The table below lists the change in volume per atom and substitution energy of 7 tantalum-doped crystals. I calculate all values with r2SCAN+SOC in the unnamed plane-wave code.

| crystal | crystal structure | defect | change in volume (%) | substitution energy (eV) |
|---|---|---|---|---|
| WMoO6 | P4cc | Ta-doped, cell of 32 atoms | 4.526 | -1.2 |
| SnO2 | Pa-3 | Ta-doped, cell of 24 atoms | 1.314 | -2.8 |
| NbCu3S4 | P-43m | Ta-doped, cell of 32 atoms | 0.132 | 0.0 |
| Nb3In | Pm-3n | Ta-doped, cell of 32 atoms | 0.035 | 0.1 |
| Hf4Co7Ge6 | Im-3m | Ta-doped, cell of 34 atoms | -0.605 | 1.4 |
| LiZrAlPd | F-43m | Ta-doped, cell of 32 atoms | -0.741 | 1.8 |
| HfB2 | P6/mmm | Ta-doped, cell of 24 atoms | -1.170 | 1.1 |

I see a tendency for the substitution energy to be lower in crystals whose change in volume per atom is larger. Ta-doped WMoO6 and Ta-doped SnO2 go against this: Ta-doped WMoO6 has the larger change in volume per atom (4.526 % against 1.314 %), yet its substitution energy is higher, -1.2 eV against -2.8 eV. Ta-doped LiZrAlPd has the highest substitution energy in the table, 1.8 eV, and Ta-doped SnO2 the lowest, -2.8 eV.

All defects here are neutral. Their energies assume that atoms are exchanged with the pure elements.